Here are elastic constant C11, elastic constant C44, Young's modulus and band gap for 9 crystals of space group R3m. None of these are measured. They were calculated with PBE+D3(BJ) in VASP.

```
crystal    C11 (GPa)  C44 (GPa)  Young's modulus (GPa)  band gap (eV)
MgSiN2           312      56.47                 212.42          1.588
CdSiN2           217      48.14                 159.68          0.000
BiSbSe3           90      30.15                  63.14          0.000
ScSbSe3           91      22.25                  62.84          0.720
NbSeS            170      15.07                  82.30          0.000
NbSbN2Cl2        103       9.46                  44.74          0.000
ReTeS            136       8.15                  61.69          0.000
HfTeS             76       6.89                  32.36          0.000
In2PBr            52       4.06                  23.08          1.154
```

As a rule, a higher Young's modulus comes with a higher elastic constant C11. The rule is not strict. BiSbSe3 and NbSbN2Cl2 are one exception. The Young's modulus of BiSbSe3 is higher (63.14 GPa against 44.74 GPa). But its elastic constant C11 is lower (90 GPa against 103 GPa).